## Computed minimum optical phonon frequency, Debye temperature and shear modulus for crystals that contain oxygen

For 10 crystals that contain oxygen, the table lists minimum optical phonon frequency, Debye temperature and shear modulus. These are calculated values, obtained with MACE-MPA-0 in MACE 0.3.16. Unlike the other values, the mean atomic mass does not depend on the calculations, only on the formula.

| crystal | structure | mean atomic mass (u) | min. optical phonon at Γ (cm⁻¹) | elastic Debye temperature (K) | shear modulus (GPa) |
|---|---|---|---|---|---|
| VSiO4 | I4_1md | 23.84 | 170.2 | 865.2 | 128.86 |
| SnSiO4 | P2_12_12 | 35.13 | 161.2 | 692.9 | 118.20 |
| La2ScInO6 | P2_1/c | 53.36 | 82.6 | 448.6 | 67.17 |
| Ga4SnO8 | C2/m | 40.43 | 95.3 | 484.7 | 62.22 |
| ZnCuRh4O8 | F-43m | 47.75 | 113.1 | 362.2 | 40.78 |
| ZnCu5O6 | Amm2 | 39.93 | 40.2 | 360.7 | 34.49 |
| Zn6CuO7 | Imm2 | 40.56 | 47.1 | 361.8 | 33.78 |
| Zr8O13 | R-3 | 44.66 | 77.0 | 329.6 | 28.97 |
| SrPbO2 | P-3m1 | 81.70 | 37.8 | 232.0 | 24.92 |
| Bi2O5 | Cmmm | 71.14 | −76.7 | 225.8 | 20.38 |

Broadly, the higher the shear modulus, the higher the Debye temperature, though the rule is not strict. Take La2ScInO6 and Ga4SnO8, which do not fit: the shear modulus of La2ScInO6 is higher (67.17 GPa, against 62.22 GPa for Ga4SnO8), whilst its Debye temperature is lower (448.6 K, against 484.7 K). Any negative value in the phonon frequency column should be read as an imaginary frequency. That tells us the structure is not stable as it stands.